Density of states near the Fermi level, density and mean nearest-neighbour distance of crystals of space group P3m1

The table below lists the density of states near the Fermi level, density and mean nearest-neighbour distance of 7 crystals of space group P3m1, calculated with LDA in Quantum ESPRESSO. The mean atomic mass was obtained from the formula and not from the calculations.

| crystal | DOS within 0.2 eV of the Fermi level (states/eV per atom) | mean atomic mass (u) | density (g/cm³) | mean nearest-neighbour distance (Å) |
|---|---|---|---|---|
| In2SbP | 0.1 | 95.6 | 5.50 | 2.595 |
| InBSbN | 0.1 | 65.3 | 6.53 | 1.876 |
| InCuAg | 0.2 | 95.4 | 9.97 | 2.650 |
| HfTeS | 0.3 | 112.7 | 7.73 | 2.619 |
| TaWSeS3 | 0.4 | 90.0 | 8.20 | 2.436 |
| Ta2VCN2 | 0.5 | 75.5 | 12.61 | 2.142 |
| InCoCu | 0.7 | 79.1 | 10.04 | 2.527 |

Among the crystals considered, InCuAg has the largest mean nearest-neighbour distance (2.650 Å) and InBSbN the smallest (1.876 Å). The data suggest that the mean atomic mass is generally higher in crystals whose mean nearest-neighbour distance is larger. One departure from the trend involves InCuAg and In2SbP: InCuAg has the larger mean nearest-neighbour distance of the two (2.650 Å versus 2.595 Å) but the lower mean atomic mass (95.4 u versus 95.6 u).